**Distance to the site's neighbours, maximum gap near the Fermi level and change in volume per atom across point defects in crystals that contain antimony**

Below are distance to the site's neighbours, maximum gap near the Fermi level and change in volume per atom of 12 point defects in crystals that contain antimony, calculated with PBEsol using VASP 6.6.1.

```
crystal      crystal structure                      defect  mean distance to neighbours (Å)  max. gap near the Fermi level (eV)  change in volume (%)
Al3GaSb4                   R3m  Ge-doped, cell of 32 atoms                           2.4773                               0.568                  -1.4
Al2GaInSb4                  Cm                    12.5% Te                           2.8225                               0.299                   1.9
Al2SbP                    P3m1                      25% Si                           2.4193                               0.354                   0.6
AlGaSbAs                   R3m  Zn-doped, cell of 28 atoms                           2.5178                               0.391                  -0.7
Al3Ga3Sb2P4               Pmm2                    8.33% Ge                           2.5348                               0.291                   0.1
Al2Ga2SbAs3              P-4m2  Se-doped, cell of 32 atoms                           2.5645                               0.535                  -0.7
Ag3SbS3                    R3c  Pb-doped, cell of 28 atoms                           2.7115                               0.368                  -0.6
Al3GaSb3As                 R3m  Hg-doped, cell of 32 atoms                           2.7248                               0.260                   0.9
Al4SbAs3                 P-43m  Si-doped, cell of 32 atoms                           2.4426                               0.490                   0.0
AlSb               zinc blende                    6.25% Pb                           2.9410                               0.317                   2.1
AlGa2SbAs2                Imm2  In-doped, cell of 30 atoms                           2.6318                               0.338                   1.4
AlGa2Sb2As                Imm2  Sn-doped, cell of 30 atoms                           2.7780                               0.225                   2.1
```

A larger maximum gap near the Fermi level usually goes with a smaller change in volume per atom. AlSb with 6.25% Pb and Hg-doped Al3GaSb3As go against this: AlSb with 6.25% Pb has the larger maximum gap near the Fermi level (0.317 eV vs 0.260 eV), yet its change in volume per atom is larger (2.1 % vs 0.9 %). Ge-doped Al3GaSb4 has the largest maximum gap near the Fermi level (0.568 eV), Sn-doped AlGa2Sb2As the smallest (0.225 eV).